**Table of net spin moment per atom and degree of spin polarisation near the Fermi level: crystals of two elements**

The table gives net spin moment per atom and degree of spin polarisation near the Fermi level for 14 crystals of two elements, calculated with LDA in FLEUR MaX-R8.1. The structures had been relaxed beforehand with r2SCAN. The mean atomic mass comes from the formula, not from the calculations.

```
crystal,structure,net moment per atom (μB),mean atomic mass (u),degree of spin polarisation (%)
Fe3As,Pm-3n,1.686,60.61,35
MnTe,zinc blende,2.440,91.27,63
Co7Ni2,P-31m,1.365,58.88,68
CoMo,CsCl type,0.759,77.44,36
Co2Ni,Cm,1.274,58.85,67
GaFe,CsCl type,0.348,62.78,72
FePd3,Cu3Au type,1.067,93.78,55
LaNi5,P6/mmm,0.148,72.06,10
LaCo5,P6/mmm,1.131,72.26,74
CoW,CsCl type,0.586,121.39,33
Fe3As,P6_3/mmc,1.736,60.61,16
FeCo3,Cu3Au type,1.732,58.16,41
CoCu4,R-3m,0.286,62.62,45
Fe2B,I4/mcm,1.072,40.83,9
```

There is no clear relation between the mean atomic mass and the degree of spin polarisation near the Fermi level in this table. The mean atomic mass hardly differs between Co7Ni2 and FeCo3, 58.88 u and 58.16 u. Their degree of spin polarisation near the Fermi level does: 68 % and 41 %.